Values of volume per atom and band gap obtained for crystals that contain oxygen

This section records the volume per atom and band gap calculated for 9 crystals that contain oxygen. All values came from PBEsol calculations carried out in Quantum ESPRESSO.

```
crystal         structure  volume per atom (Å³)  band gap (eV)
Zr2HfPb3O9             Pm                 14.36          2.600
SrZr2Nb2Pb2O12       R-3m                 13.93          2.225
SnO2               P6_322                 23.84          2.061
Ba3Zr2TiO9         P4/mmm                 14.00          1.857
Ta3VN4O4               Cm                 12.87          1.225
Hf2NbWO8               Pm                 11.97          0.000
TiAlGa2O6              R3                  9.69          0.000
CaRuPbO4             I4mm                 13.01          0.000
AlHgO2               R-3m                 11.57          0.000
```

The band gap and the volume per atom generally rose together: a larger band gap mostly went with a larger volume per atom. This tendency did not hold for Zr2HfPb3O9 and SnO2. Although Zr2HfPb3O9 had the larger band gap (2.600 eV against 2.061 eV), its volume per atom of 14.36 Å³ was smaller than the 23.84 Å³ of SnO2. No crystal in the table exceeded SnO2 in volume per atom (23.84 Å³), and none fell below TiAlGa2O6 (9.69 Å³).